**Computed values of elastic constant C11 and c-axis product of resistivity and mean free path for crystals that contain niobium**

Unnamed-code calculations with PBEsol provided the elastic constant C11 and c-axis product of resistivity and mean free path of the 20 crystals that contain niobium in the table. Unlike the other columns, the mean atomic mass is obtained directly from the formula and not from the calculations.

| crystal | C11 (GPa) | mean atomic mass (u) | c-axis product of resistivity and mean free path (×10⁻¹⁶ Ω m²) |
|---|---|---|---|
| TaNbGe2 (P-6m2) | 148.6 | 105 | 8.28 |
| Nb3AlCu2 (P4/mmm) | 278.7 | 72 | 38.22 |
| TiNbB (P3m1) | 314.7 | 51 | 24.51 |
| NbGaCo2 (P4/mmm) | 319.2 | 70 | 9.03 |
| TiNb2Ru3 (P-3m1) | 321.0 | 89 | 6.62 |
| NbWSiC (P3m1) | 321.2 | 79 | 11.00 |
| NbSiC2 (P3m1) | 349.6 | 36 | 7.82 |
| TaNbRu3W (P4mm) | 363.4 | 127 | 10.31 |
| Nb2Mo3 (R-3m) | 365.0 | 95 | 7.39 |
| HfNbN (P3m1) | 406.1 | 95 | 26.67 |
| Nb2Si2CN (P4mm) | 410.6 | 45 | 11.26 |
| ZrNb2CN2 (P3m1) | 514.7 | 53 | 7.59 |
| HfNb2CN2 (P-3m1) | 516.8 | 67 | 8.38 |
| NbRhIr2 (P4/mmm) | 533.6 | 145 | 11.96 |
| Ta2NbN3 (P-6) | 541.3 | 83 | 35.74 |
| Nb2VCN2 (I4mm) | 545.5 | 46 | 7.89 |
| TiTaNbN3 (I4mm) | 551.3 | 61 | 6.43 |
| Nb2VCN2 (P-6m2) | 554.2 | 46 | 57.97 |
| NbN (NiAs type) | 621.7 | 53 | 16.08 |
| TaNbVC3 (I4mm) | 623.2 | 60 | 21.26 |

No clear relation between the c-axis product of resistivity and mean free path and the elastic constant C11 is apparent in the table.